Computed lattice parameter b and lattice parameter a across crystals of space group Pm that contain phosphorus

For 17 crystals of space group Pm that contain phosphorus I computed the lattice parameter b and lattice parameter a with PET-OMat-S+D3(BJ) in UPET, and the results are collected in the table below.

| crystal | b (Å) | a (Å) |
|---|---|---|
| Al7GaP4N4 | 3.454 | 5.99 |
| Al2InBP4 | 3.707 | 5.42 |
| As3PSe6 | 3.732 | 6.51 |
| Ga2B2Sb2AsP | 3.739 | 6.71 |
| GaIn2BP4 | 3.807 | 6.41 |
| ScAl2GaP4 | 3.895 | 6.30 |
| Al3Ga2InP6 | 3.901 | 5.51 |
| ScAl4Ga2InP8 | 3.906 | 6.40 |
| Al4Ga3InAs2P6 | 3.925 | 6.81 |
| Al2GaInAsP3 | 3.963 | 6.88 |
| Al4GaIn3As2P6 | 3.999 | 6.94 |
| Al2In2AsP3 | 4.039 | 7.00 |
| AlIn3P4 | 4.075 | 6.69 |
| AlInAsP | 4.079 | 7.07 |
| GaIn5P6 | 4.110 | 7.13 |
| Al2Ga2Sb2AsP | 4.139 | 7.17 |
| AlIn3As2P2 | 4.152 | 7.20 |

The lattice parameter a spans from 5.42 Å for Al2InBP4 up to 7.20 Å for AlIn3As2P2. As a rough rule in this table, the lattice parameter a is larger for crystals whose lattice parameter b is larger, although not every pair follows it.

The trend breaks for Al3Ga2InP6 relative to As3PSe6, where a larger lattice parameter b (3.901 Å rather than 3.732 Å) comes with a lattice parameter a that is smaller, namely 5.51 Å rather than 6.51 Å. Taking only the 9 crystals that contain arsenic, the average lattice parameter a is 6.92 Å, compared with 6.23 Å for those that do not. For Al3Ga2InP6 and Al4Ga3InAs2P6 the lattice parameter b is practically the same (3.901 Å and 3.925 Å), whereas the lattice parameter a comes out at 5.51 Å and 6.81 Å respectively.